### Crystals that contain indium: bulk modulus and effective hole mass

The table lists bulk modulus and effective hole mass for 8 crystals that contain indium, calculated with r2SCAN in GPAW.

| crystal | bulk modulus (GPa) | hole mass (mₑ) |
|---|---|---|
| Ga5InAs6 (P3m1) | 70.71 | 0.13 |
| InAlSb2 (P3m1) | 49.35 | 0.15 |
| AlIn3P4 (P-43m) | 74.05 | 0.26 |
| InP (zinc blende) | 69.14 | 0.16 |
| In2CdSnP4 (I-42m) | 67.37 | 0.17 |
| In3AsP2 (Imm2) | 65.56 | 0.12 |
| AlGaIn2S6 (R3) | 89.04 | 0.67 |
| In2CdSnAs2P2 (Fmm2) | 62.12 | 0.12 |

In this table, a higher bulk modulus usually comes with a larger effective hole mass. The tendency fails for Ga5InAs6 compared with In2CdSnP4. Its bulk modulus is higher (70.71 GPa against 67.37 GPa), but its effective hole mass is smaller (0.13 mₑ against 0.17 mₑ). Of all entries, AlGaIn2S6 reaches the highest bulk modulus, 89.04 GPa, while InAlSb2 has the lowest bulk modulus, 49.35 GPa.